# The band gaps of crystals that contain calcium

We calculate the band gaps of 6 crystals that contain calcium with LMBJ in VASP, and the following table reports the results. The geometries rest on r2SCAN, with which we relax each crystal before the calculations reported here. The formula of each crystal fixes its mean atomic mass, so this column is not a computed result.

| crystal | mean atomic mass (u) | band gap (eV) |
|---|---|---|
| CaO (rock salt) | 28.04 | 5.46 |
| SrCa2O3 (Immm) | 35.96 | 4.89 |
| CaZn3O4 (R-3m) | 37.53 | 3.64 |
| CaWO4 (I4_1/a) | 47.99 | 5.23 |
| CaWS4 (I4_1/a) | 58.69 | 1.43 |
| CaWSe4 (I4_1/a) | 89.97 | 0.83 |

The table shows a general tendency for the band gap to drop as the mean atomic mass grows. CaWO4 and SrCa2O3 depart from the trend. With a mean atomic mass of 47.99 u, CaWO4 exceeds SrCa2O3 (35.96 u), yet the band gap of CaWO4, 5.23 eV, is larger than that of SrCa2O3, 4.89 eV. In the series CaWO4 5.23 eV, CaWS4 1.43 eV, CaWSe4 0.83 eV, one element descends its group and the band gap declines with every substitution.